This table gives transverse speed of sound, elastic constant C11 and Young's modulus for 11 crystals of two elements. The values are not measured. They were calculated with SevenNet-0, using SevenNet 0.13.0.

```
crystal     structure  transverse speed of sound (km/s)  C11 (GPa)  Young's modulus (GPa)
ScTe        NiAs type                             2.063         78                  63.59
Al2Cu    antifluorite                             2.766        146                  84.99
CdF2         fluorite                             1.792        147                  54.36
NiAu3      Cu3Au type                             0.923        166                  40.81
Al2Co           P-3m1                             2.543        213                  83.93
ThIr2     cubic Laves                             1.246        223                  79.42
Co5Cu3           R-3m                             2.396        236                 137.53
AlCo        CsCl type                             3.495        251                 198.90
WSi2           P6_222                             2.059        279                 116.29
TiRu        CsCl type                             2.468        290                 142.38
NbC           WC type                             3.904        367                 290.62
```

Of all crystals in the table, NbC has the highest transverse speed of sound and NiAu3 the lowest. Crystals with a higher transverse speed of sound mostly have a higher Young's modulus as well. This is a tendency, not a strict rule. Al2Cu and Co5Cu3 do not follow this tendency. Al2Cu has the higher transverse speed of sound (2.766 km/s against 2.396 km/s), but its Young's modulus is lower (84.99 GPa against 137.53 GPa). The 3 crystals that contain aluminium have a mean transverse speed of sound of 2.935 km/s. The mean for the other crystals is 2.106 km/s.